Computed change in volume per atom and substitution energy for germanium-doped crystals

For 12 germanium-doped crystals, we calculated the change in volume per atom and substitution energy with PBEsol, using VASP, and the results are collected in the table below.

```
crystal      crystal structure                      defect  change in volume (%)  substitution energy (eV)
Hf2SiSnO8                I-4m2  Ge-doped, cell of 48 atoms                 −1.62                     −1.86
In5BP2N4                  P3m1  Ge-doped, cell of 36 atoms                 −1.17                      0.45
TiAl                    P4/mmm  Ge-doped, cell of 32 atoms                 −0.44                     −0.42
Al2Ru                   P4/mmm  Ge-doped, cell of 24 atoms                 −0.02                      0.50
AlGa2In3As6              P-4m2  Ge-doped, cell of 24 atoms                  0.07                      1.08
Al3Ga                     Cmmm  Ge-doped, cell of 32 atoms                  0.44                      0.32
Mo5SiB2                 I4/mcm  Ge-doped, cell of 32 atoms                  0.51                      0.87
HfPtSi2                 Pmn2_1  Ge-doped, cell of 32 atoms                  0.58                      0.52
TaSiAs                  P4/nmm  Ge-doped, cell of 24 atoms                  0.59                      0.54
AlIn2N3                   P3m1  Ge-doped, cell of 36 atoms                  1.08                      2.91
Hf3Si3N8                    C2  Ge-doped, cell of 28 atoms                  1.26                      1.71
LiAl4Cu3O8                  C2  Ge-doped, cell of 32 atoms                  1.65                      4.92
```

Among these crystals, Ge-doped LiAl4Cu3O8 has the highest substitution energy at 4.92 eV, while Ge-doped Hf2SiSnO8 has the lowest at −1.86 eV. As a rule, though not without exceptions, a larger change in volume per atom goes along with a higher substitution energy in this set. Compare Ge-doped HfPtSi2 with Ge-doped AlGa2In3As6. The change in volume per atom is larger for Ge-doped HfPtSi2 (0.58 % against 0.07 %), but the substitution energy of Ge-doped HfPtSi2 is lower (0.52 eV against 1.08 eV). Energies of the neutral defects are given relative to the pure elements, with which atoms are exchanged.